### Point defects in crystals that contain silicon: maximum gap near the Fermi level and maximum atomic spin moment

The maximum gap near the Fermi level and maximum atomic spin moment in this table were calculated for 8 point defects in crystals that contain silicon with rSCAN. The calculations were run in VASP. All structures used here had first been relaxed with PBEsol.

\begin{tabular}{lrrrr}
\hline
crystal & crystal structure & defect & max. gap near the Fermi level (eV) & max. spin moment of an atom (μB) \\
\hline
SiO2 & P1 & Ga-doped, cell of 24 atoms & 5.871 & 0.21 \\
Mg2SiSnO6 & R3 & Mg-on-Sn antisite, cell of 40 atoms & 4.140 & 0.22 \\
Si3Bi2O9 & P6\_3/m & Pb-doped, cell of 28 atoms & 3.289 & 0.23 \\
Si2Ge3SnN8 & Pm & Ga-doped, cell of 28 atoms & 2.219 & 0.24 \\
Si3N4 & Fd-3m & 3.12\% C & 3.011 & 0.28 \\
SiC & wurtzite & C interstitial, cell of 37 atoms & 0.475 & 0.37 \\
Si2GeN4 & Imma & Ge vacancy, cell of 27 atoms & 0.749 & 0.45 \\
SiGe5N8 & Pm & Ge vacancy (site 4 of 5), cell of 27 atoms & 1.668 & 0.79 \\
\hline
\end{tabular}

Ga-doped SiO2 shows the largest maximum gap near the Fermi level in the table (5.871 eV), while the smallest belongs to the C interstitial in SiC (0.475 eV). The maximum gap near the Fermi level and the maximum atomic spin moment tend to move in opposite directions: a larger maximum gap near the Fermi level usually comes with a smaller maximum atomic spin moment.

The Ge vacancy in SiGe5N8 goes against this trend. Its maximum gap near the Fermi level is larger than that of the C interstitial in SiC, 1.668 eV against 0.475 eV. Yet its maximum atomic spin moment is larger, 0.79 μB against 0.37 μB. The 3 crystals that contain oxygen have a mean maximum gap near the Fermi level of 4.433 eV, and the others one of 1.624 eV.